The values of lattice parameter a and formation energy shown here for 6 crystals of space group I-4m2 that contain carbon come from vdW-DF-cx calculations carried out in SIESTA 5.4.2. Unlike the other columns, the mean atomic mass comes straight from the formula rather than from the calculations.

```
crystal  mean atomic mass (u)   a (Å)  formation energy (eV/atom)
Sc2H2C                   20.8  3.8417                     -0.2992
Y2H2C                    38.4  4.0982                     -0.2385
Lu2H2C                   72.8  4.0241                     -0.2003
La2H2C                   58.4  4.1849                     -0.0929
Ge2Sn3C                  85.6  4.1098                      0.4756
In2H2C                   48.7  4.1128                      0.7422
```

The lattice parameter a ranges from 3.8417 Å for Sc2H2C up to 4.1849 Å for La2H2C. Crystals with a larger lattice parameter a mostly show a higher formation energy as well, with some exceptions. One exception is Y2H2C against Lu2H2C: Y2H2C has the larger lattice parameter a (4.0982 Å against 4.0241 Å), yet its formation energy is lower, at -0.2385 eV/atom compared with -0.2003 eV/atom. Replacing one element by the one below it in its group gives the series Sc2H2C 3.8417 Å, Y2H2C 4.0982 Å, La2H2C 4.1849 Å, and the lattice parameter a rises each time.